Calculated electron affinity, ionisation energy and minimum direct gap across films with (11-20) faces

For 6 films with (11-20) faces, the table gives the electron affinity, ionisation energy and minimum direct gap that VASP yields at the HSE06+D3(BJ) level. Before these calculations, we relax the crystal structures with r2SCAN.

\begin{tabular}{lrrrrr}
\hline
crystal & crystal structure & film & electron affinity (eV) & ionisation energy (eV) & minimum direct gap (eV) \\
\hline
ZnHgTeS(11-20) & P3m1 & 8.6 Å & 4.06 & 6.079 & 2.02 \\
In3P2N(11-20) & P3m1 & 5.9 Å & 4.24 & 5.585 & 1.59 \\
Ga3In2As4P(11-20) & R3m & 8.2 Å & 3.64 & 5.413 & 1.87 \\
Al2GaIn2P5(11-20) & R3m & 6.0 Å & 4.61 & 5.925 & 1.35 \\
Cd2PCl(11-20) & R3m & 10.8 Å & 3.69 & 5.340 & 1.65 \\
ZnHgTeSe(11-20) & P3m1 & 4.3 Å & 3.41 & 6.187 & 2.78 \\
\hline
\end{tabular}

ZnHgTeSe(11-20) shows the largest minimum direct gap in the table (2.78 eV), while Al2GaIn2P5(11-20) shows the smallest (1.35 eV). Where the minimum direct gap is larger, the electron affinity is usually smaller. An exception is ZnHgTeS(11-20), whose minimum direct gap of 2.02 eV is larger than that of Ga3In2As4P(11-20) (1.87 eV), while its electron affinity, 4.06 eV, is larger than that of Ga3In2As4P(11-20), 3.64 eV. For the 3 crystals that contain indium, the mean minimum direct gap is 1.60 eV, while the remaining crystals average 2.15 eV.